**A table of band gap, density and volume per atom for crystals that contain oxygen**

We report the band gap, density and volume per atom of 10 crystals that contain oxygen, calculated at the r2SCAN level with GPAW. Mean atomic mass is derived from composition, not from the calculations.

```
crystal    structure  mean atomic mass (u)  band gap (eV)  density (g/cm³)  volume per atom (Å³)
RbZnCO3F       P-6m2                 32.84            1.7            4.123                  13.2
SrTiO3        I4/mcm                 36.70            2.3            5.084                  12.0
ZnCdO2           R3m                 52.45            0.3            6.283                  13.9
Zr2NbO6        P-3m1                 41.26            0.0            6.407                  10.7
KLaHfTiO6      F-43m                 50.04            2.9            6.455                  12.9
GeO2        fluorite                 34.88            0.0            6.506                   8.9
HfTiO4      I4_1/amd                 48.39            4.1            6.610                  12.2
BiO2        I4_1/amd                 80.33            0.0            7.645                  17.4
InAuO         P4_222                109.26            0.0            8.755                  20.7
HgO        rock salt                108.29            0.0           12.426                  14.5
```

The highest density in the table belongs to HgO (12.426 g/cm³), the lowest to RbZnCO3F (4.123 g/cm³). Crystals with a higher density tend to have a higher mean atomic mass as well. This does not hold for GeO2 and ZnCdO2: GeO2 has the higher density (6.506 g/cm³ against 6.283 g/cm³), but its mean atomic mass is lower (34.88 u against 52.45 u). Although its atoms are heavier, ZnCdO2 is the less dense of the two. The reason is its larger volume per atom, 13.9 Å³ against 8.9 Å³ for GeO2, since density equals mean atomic mass over volume per atom.